# Crystals that contain gold: density of states near the Fermi level and Fermi velocity

Calculations with LDA in FLEUR supply the density of states near the Fermi level and Fermi velocity of 14 crystals that contain gold, which the following table sets side by side. Before these calculations, r2SCAN relaxes the crystal structures. The formula alone fixes the mean atomic mass, so this column is not a computed result.

```
crystal	DOS within 0.2 eV of the Fermi level (states/eV per atom)	mean Fermi velocity (×10⁵ m/s)	mean atomic mass (u)
TaAu (P4/mmm)	0.7	5.988	189
AuO2 (fluorite)	0.8	3.332	76
NiAuSnSb (P3m1)	0.4	7.220	124
CuAuO2 (R-3m)	0.5	3.326	73
InCuAu2 (I4/mmm)	0.3	13.004	143
InAuGe (half-Heusler)	0.4	8.982	128
AuSn (NiAs type)	0.3	11.377	158
AuPd (R-3m)	0.7	4.714	152
GaAu2 (I4/mmm)	0.3	10.030	155
MnCoAuGe (F-43m)	1.0	2.949	96
InNiAuSn (P3m1)	0.5	7.469	122
V3Au (Cu3Au type)	1.7	2.580	87
Au3Pt (P-6m2)	0.4	8.887	196
MgAu2 (I4/mmm)	0.3	11.009	139
```

Crystals with a higher density of states near the Fermi level mostly have a lower Fermi velocity. Compare TaAu with CuAuO2. The density of states near the Fermi level is higher for TaAu, 0.7 states/eV per atom against 0.5 states/eV per atom, and still the Fermi velocity of TaAu is higher: 5.988 ×10⁵ m/s against 3.326 ×10⁵ m/s. No crystal here has a Fermi velocity above that of InCuAu2, 13.004 ×10⁵ m/s, and none falls below that of V3Au, 2.580 ×10⁵ m/s.